Crystals of space group Immm: densities of states near the Fermi level

The densities of states near the Fermi level of 9 crystals of space group Immm were calculated with r2SCAN in VASP 6.6.1 and are gathered in the table that follows. Before these calculations, each structure was relaxed with PBEsol. The column of mean atomic masses is derived from the formulas and is independent of the calculations.

| crystal | mean atomic mass (u) | DOS within 0.2 eV of the Fermi level (states/eV per atom) |
|---|---|---|
| Cr3B4 | 28.5 | 0.59 |
| ZrTi2N3 | 38.2 | 0.40 |
| Co2RuSi6 | 43.0 | 0.41 |
| BaY2PtO5 | 65.6 | 0.42 |
| TiTaSi2 | 71.2 | 0.43 |
| ZrTaSi2 | 82.1 | 0.42 |
| Co2PtGe6 | 83.2 | 0.30 |
| HfTaSi2 | 103.9 | 0.37 |
| CuAg3Sn2 | 104.1 | 0.32 |

At 0.59 states/eV per atom, the density of states near the Fermi level of Cr3B4 is the highest listed, whereas that of Co2PtGe6, at 0.30 states/eV per atom, is the lowest. Sorting the table by density of states near the Fermi level shows the mean atomic mass changing in the opposite direction in most cases, if not in all.

Among the crystals that break the pattern are TiTaSi2 and ZrTi2N3, where a higher density of states near the Fermi level for TiTaSi2 (0.43 states/eV per atom against 0.40 states/eV per atom) goes with a higher mean atomic mass (71.2 u against 38.2 u). For TiTaSi2 0.43 states/eV per atom, ZrTaSi2 0.42 states/eV per atom, HfTaSi2 0.37 states/eV per atom, the density of states near the Fermi level drops at every step as the changing element moves further down its group.